# Calculated density and volume per atom of crystals of space group I-4m2

The table lists the density and volume per atom of 11 crystals of space group I-4m2, calculated with PBE in VASP. Unlike the other columns, the mean atomic mass derives from the formula rather than from the calculations.

```
crystal,mean atomic mass (u),density (g/cm³),volume per atom (Å³)
HfNiIrSi2,97.11,11.030,14.62
TiMoC,51.94,6.628,13.01
LuScAsP,81.46,6.435,21.02
SrZnGa2Pd,79.77,6.322,20.95
HfTiO4,48.39,6.213,12.93
ScCu2IN2,54.49,6.152,14.71
In5BiSb4,127.01,5.665,37.23
Ge4C,60.51,5.398,18.61
GaInSbP,84.32,4.973,28.16
MgZn2O3,33.84,4.564,12.31
MgZn4S5,44.61,3.573,20.73
```

The volume per atom is largest for In5BiSb4, with 37.23 Å³, and smallest for MgZn2O3, with 12.31 Å³. A larger volume per atom tends to go with a higher mean atomic mass, although not in every case.

Take SrZnGa2Pd and HfNiIrSi2. The volume per atom of SrZnGa2Pd is larger, 20.95 Å³ against 14.62 Å³, but its mean atomic mass, 79.77 u, is lower than that of HfNiIrSi2, 97.11 u. HfNiIrSi2 and ScCu2IN2 have nearly the same volume per atom (14.62 Å³ and 14.71 Å³) but clearly different values of the mean atomic mass, at 97.11 u and 54.49 u.